This entry lists 7 crystals of space group P3m1 together with their minimum optical phonon frequency, density of states near the Fermi level and formation energy, which I obtained from r2SCAN calculations in the unnamed code.

| crystal | min. optical phonon at Γ (cm⁻¹) | DOS within 0.2 eV of the Fermi level (states/eV per atom) | formation energy (eV/atom) |
|---|---|---|---|
| MgGeBiN | 91 | 0.121 | -0.078 |
| GaNiCu | 105 | 0.530 | -0.010 |
| InFeAsN | 28 | 0.483 | 0.219 |
| TiTaC | 162 | 0.894 | -0.722 |
| Hf2NbC2N | 102 | 0.247 | -1.231 |
| HfTa3Al2C2 | 63 | 0.305 | -0.671 |
| Cu2AgIr | 51 | 0.630 | 0.179 |

On the whole, the minimum optical phonon frequency is lower where the formation energy is higher. An exception I find is GaNiCu, whose formation energy (-0.010 eV/atom) is higher than that of HfTa3Al2C2 (-0.671 eV/atom) while its minimum optical phonon frequency (105 cm⁻¹) is higher than that of HfTa3Al2C2 (63 cm⁻¹). TiTaC has the highest minimum optical phonon frequency in the table, 162 cm⁻¹, and InFeAsN the lowest, 28 cm⁻¹. The 3 crystals that contain carbon have a mean minimum optical phonon frequency of 109 cm⁻¹, the others one of 69 cm⁻¹. Some of these crystals exist only on paper, and calculations like these do not show which of them can be made.